**Table of formation energies for crystals of space group Cmcm that contain boron**

We calculated the formation energies of 11 crystals of space group Cmcm that contain boron with r2SCAN. The calculations were run in VASP, and the results are collected in the table below. Unlike the other columns, the mean atomic mass was not calculated but simply taken from the formula.

| crystal | mean atomic mass (u) | formation energy (eV/atom) |
|---|---|---|
| NaBF4 | 18.3 | -3.1715 |
| NaBCl4 | 29.3 | -1.4152 |
| VB | 30.9 | -0.9122 |
| ScZrBC2 | 34.2 | -0.7935 |
| MoB | 53.4 | -0.5070 |
| CrB | 31.4 | -0.3862 |
| NaBH4 | 6.3 | -0.3658 |
| AlWB | 73.9 | -0.3247 |
| CoNi2B3 | 34.8 | -0.2625 |
| NiB | 34.8 | -0.2492 |
| GaWB | 88.1 | -0.1348 |

The mean atomic mass and the formation energy tend to go together here. Where the mean atomic mass is higher, the formation energy is mostly higher as well. VB and NaBH4 show an exception. The mean atomic mass is higher for VB (30.9 u, against 6.3 u for NaBH4), yet the formation energy of VB is lower: -0.9122 eV/atom against -0.3658 eV/atom. The formation energy ranges from -3.1715 eV/atom for NaBF4 to -0.1348 eV/atom for GaWB.